Defect formation energy and outward shift of the neighbours of point defects in crystals that contain sulfur from calculation

We calculated the defect formation energy and outward shift of the neighbours of 16 point defects in crystals that contain sulfur with PET-OMat-S+D3(BJ) in UPET 0.3.1. The results are collected in the table.

| crystal | crystal structure | defect | defect formation energy (eV) | mean outward shift of neighbours (Å) |
|---|---|---|---|---|
| Mo4Te2Se3S3 | P3m1 | Se-on-S antisite (site 1 of 3), cell of 36 atoms | 0.4 | 0.045 |
| La3SO3 | R-3 | S vacancy, cell of 27 atoms | 5.1 | -0.011 |
| W4SeS7 | Pm | S vacancy (site 1 of 7), cell of 23 atoms | 3.6 | -0.023 |
| Zn6TeSeS4 | P3m1 | Te-on-Zn antisite (site 4 of 6), cell of 36 atoms | 3.4 | 0.328 |
| Sn4Se7S | Pm | S-on-Sn antisite (site 3 of 4), cell of 24 atoms | 2.3 | -0.079 |
| Zn3Se2S | P3m1 | Se vacancy (site 2 of 2), cell of 23 atoms | 3.5 | -0.254 |
| W3MoS8 | P-6m2 | Mo-on-W antisite (site 1 of 2), cell of 48 atoms | -0.2 | -0.003 |
| ZrHf2Se5S | P3m1 | S vacancy, cell of 35 atoms | 3.9 | 0.078 |
| HfS2 | CdI2 type | S vacancy, cell of 26 atoms | 3.7 | 0.231 |
| Sn3Se4S2 | P3m1 | S vacancy (site 1 of 2), cell of 35 atoms | 1.6 | 0.029 |
| W4TeS7 | P3m1 | S vacancy (site 7 of 7), cell of 35 atoms | 3.7 | -0.010 |
| Cd4Te2SeS | Pmm2 | S vacancy, cell of 31 atoms | 2.7 | -0.216 |
| GeSeS | P3m1 | S-on-Se antisite (site 1 of 2), cell of 24 atoms | -0.4 | -0.040 |
| W2MoTeS5 | Cm | S vacancy (site 1 of 5), cell of 26 atoms | 3.3 | 0.002 |
| WSeS | P-3m1 | W vacancy, cell of 23 atoms | 5.0 | -0.034 |
| Na4Ag4Te2SeS | I4mm | Se-on-Ag antisite, cell of 24 atoms | 1.0 | 0.012 |

The defect formation energy does not follow the outward shift of the neighbours in any clear way here. The outward shift of the neighbours ranges from -0.254 Å for the Se vacancy in Zn3Se2S to 0.328 Å for the Te-on-Zn antisite in Zn6TeSeS4. The defects carry no charge, and the pure elements serve as the reservoir for exchanged atoms in the energies.